## The mean nearest-neighbour distance, Young's modulus and minimum direct gap of crystals that contain lanthanum

The table below lists the mean nearest-neighbour distance, Young's modulus and minimum direct gap of 10 crystals that contain lanthanum, as calculated with r2SCAN in VASP 6.6.1.

\begin{tabular}{lrrrr}
\hline
crystal & structure & mean nearest-neighbour distance (Å) & Young's modulus (GPa) & minimum direct gap (eV) \\
\hline
LaTlSe2 & R-3m & 3.1111 & 52.38 & 2.6 \\
LaTlS2 & R-3m & 3.0012 & 57.95 & 2.9 \\
LaN & wurtzite & 2.4430 & 59.71 & 1.8 \\
NaLaAsI & P4/mmm & 3.0749 & 64.50 & 0.5 \\
LaPtSb & half-Heusler & 2.9600 & 75.56 & 0.3 \\
La2O3 & P-4m2 & 2.4128 & 99.38 & 2.5 \\
LaAlPbO4 & I4mm & 2.1006 & 150.03 & 2.8 \\
KLaTi2O6 & P4/mmm & 2.1009 & 279.57 & 2.5 \\
LaGaO3 & cubic perovskite & 2.1021 & 299.77 & 4.1 \\
LaAlO3 & cubic perovskite & 2.0480 & 345.48 & 4.1 \\
\hline
\end{tabular}

Of all the crystals listed, LaAlO3 has the highest Young's modulus (345.48 GPa) and LaTlSe2 the lowest (52.38 GPa). Crystals with a larger mean nearest-neighbour distance mostly have a lower Young's modulus. The tendency has exceptions. One is LaGaO3, which has a larger mean nearest-neighbour distance than LaAlPbO4 (2.1021 Å against 2.1006 Å) but a Young's modulus of 299.77 GPa, higher than the 150.03 GPa of LaAlPbO4.